### Young's modulus, transverse speed of sound, formation energy and bulk modulus for a set of crystals of space group R3m

The table lists 10 crystals of space group R3m together with their Young's modulus, transverse speed of sound, formation energy and bulk modulus, calculated with PET-OMat-S in UPET.

| crystal | Young's modulus (GPa) | transverse speed of sound (km/s) | formation energy (eV/atom) | bulk modulus (GPa) |
|---|---|---|---|---|
| Cd6HgTe7 | 34.0 | 1.5 | -0.42 | 33.9 |
| ScAlGa2N4 | 321.5 | 4.8 | -0.78 | 212.2 |
| Al2Co2Cu | 146.3 | 3.0 | 0.01 | 127.7 |
| V2Ir9W | 499.0 | 3.2 | -0.46 | 341.4 |
| Ga2In2SbAs3 | 61.0 | 2.1 | -0.19 | 46.7 |
| Ga5Sb4As | 72.8 | 2.4 | -0.16 | 46.3 |
| Al5Sb2As2P | 85.7 | 3.1 | -0.32 | 59.7 |
| Al2Ga3SbAs4 | 90.7 | 2.8 | -0.33 | 59.1 |
| Ga3In4AsP6 | 87.7 | 2.8 | -0.27 | 61.7 |
| Y2Pd2SiTe | 90.7 | 2.3 | -0.97 | 79.4 |

The bulk modulus and the Young's modulus tend to rise together across the table. The tendency does not hold for Ga3In4AsP6 and Al2Ga3SbAs4. With a bulk modulus of 61.7 GPa, Ga3In4AsP6 exceeds Al2Ga3SbAs4 (59.1 GPa), but the Young's modulus of Ga3In4AsP6, 87.7 GPa, is lower than that of Al2Ga3SbAs4, 90.7 GPa.